**Calculated Poisson's ratio, Debye temperature, band gap and Young's modulus of crystals that contain cadmium**

Using PBE as implemented in the unnamed code, we obtain the Poisson's ratio, Debye temperature, band gap and Young's modulus of 14 crystals that contain cadmium, shown in the table.

| crystal | Poisson's ratio | elastic Debye temperature (K) | band gap (eV) | Young's modulus (GPa) |
|---|---|---|---|---|
| Be3CdO4 (I-42m) | 0.29 | 656 | 3.00 | 205.38 |
| V2Cd2O7 (C2/m) | 0.36 | 330 | 2.46 | 71.34 |
| YCd4PO4 (P4/mmm) | 0.32 | 309 | 0.00 | 93.31 |
| CdPb2TeSe2 (Immm) | 0.32 | 169 | 0.00 | 49.46 |
| ZnCd3Te2Se2 (Fmm2) | 0.33 | 182 | 0.45 | 42.63 |
| MnCdTe2 (R3m) | 0.35 | 161 | 0.41 | 33.80 |
| ZnCdO2 (P3m1) | 0.38 | 288 | 0.00 | 72.54 |
| Zn2Cd2SeS3 (P3m1) | 0.33 | 251 | 0.65 | 57.33 |
| Cr2CdS4 (spinel) | 0.33 | 343 | 0.50 | 84.89 |
| BeCd2Se2S (I-4m2) | 0.32 | 250 | 1.18 | 60.19 |
| Cd2SnSe3 (P-3m1) | 0.31 | 223 | 0.00 | 64.72 |
| CdS (wurtzite) | 0.35 | 219 | 1.11 | 46.75 |
| AlInCdO4 (R3m) | 0.38 | 373 | 0.97 | 109.64 |
| YCd4AsO4 (P4/mmm) | 0.33 | 288 | 0.00 | 85.74 |

With 205.38 GPa, Be3CdO4 tops the table in Young's modulus, and MnCdTe2 comes last with 33.80 GPa. The Debye temperature mostly increases along with the Young's modulus: a higher Young's modulus usually comes with a higher Debye temperature. The tendency does not hold for YCd4AsO4 and V2Cd2O7. With a Young's modulus of 85.74 GPa, YCd4AsO4 exceeds V2Cd2O7 (71.34 GPa) in this respect, but its Debye temperature of 288 K is lower than that of V2Cd2O7, which is 330 K. Crystals that contain oxygen, 6 in number, reach a mean Young's modulus of 106.33 GPa, while the others reach 54.97 GPa.